## Table of band gap and ionisation energy for films with (001) faces

For each of 6 films with (001) faces, the table shows the band gap and ionisation energy. These figures were computed with r2SCAN, using GPAW 26.7.0. Relaxation of the structures was done earlier, using PBE.

| crystal | crystal structure | film | band gap (eV) | ionisation energy (eV) |
|---|---|---|---|---|
| Hg(001) | – | 8 Å, Hg at the surface | 1.486 | 5.434 |
| AgBr(001) | rock salt | 11.7 Å | 1.490 | 5.784 |
| NaBr(001) | rock salt | 6.0 Å | 5.115 | 6.863 |
| MgCdS2(001) | – | 10 Å, Cd at the surface | 0.751 | 4.978 |
| KF(001) | rock salt | 16.3 Å | 5.978 | 6.353 |
| GeO2(001) | P4_12_12 | 11.0 Å | 2.563 | 8.501 |

There is a broad trend in the table. A larger band gap tends to go with a higher ionisation energy, though not in every case. Not every crystal fits. KF(001) has the larger band gap (5.978 eV, against 2.563 eV for GeO2(001)) but the lower ionisation energy (6.353 eV, against 8.501 eV). The band gap is largest for KF(001), at 5.978 eV, and smallest for MgCdS2(001), at 0.751 eV.